**The density, formation energy and volume per atom of crystals of three elements**

Calculations with SevenNet-l3i5 in SevenNet supplied the density, formation energy and volume per atom for the 16 crystals of three elements listed here.

```
crystal,structure,density (g/cm³),formation energy (eV/atom),volume per atom (Å³)
Ta6AgAu,Pm-3,15.903,0.12,18.1
AlWN2,P3m1,8.710,-0.58,11.4
CuPd2Sn3,R-3c,8.621,-0.35,20.3
AuSn2Sb2,Aea2,8.489,-0.02,26.5
MgNi2Sn,Heusler,7.405,-0.29,14.6
LiTaO3,R3c,7.178,-2.71,10.9
LaGaO3,I4/mcm,7.048,-2.67,12.1
In2PN,P-4m2,5.598,0.03,20.4
YTiO3,cubic perovskite,5.200,-2.96,11.8
GaInAs2,P3m1,5.183,-0.26,26.8
ScNbO4,P-4m2,5.106,-2.84,10.9
RbScO2,P6_3/mmc,4.474,-2.67,15.1
SiGeO4,C222_1,2.962,-2.19,15.4
AlPO4,P2_1,2.063,-2.66,16.4
LiAlSi,half-Heusler,1.968,-0.22,17.4
NaHS,Pbcm,1.804,-0.68,17.2
```

The 7 crystals that contain oxygen have a mean volume per atom of 13.2 Å³, the others one of 19.2 Å³. Read row by row, the table suggests that the formation energy mostly follows the volume per atom upward. The trend fails for GaInAs2 against Ta6AgAu: GaInAs2 leads in volume per atom (26.8 Å³ against 18.1 Å³), but its formation energy is lower (-0.26 eV/atom against 0.12 eV/atom).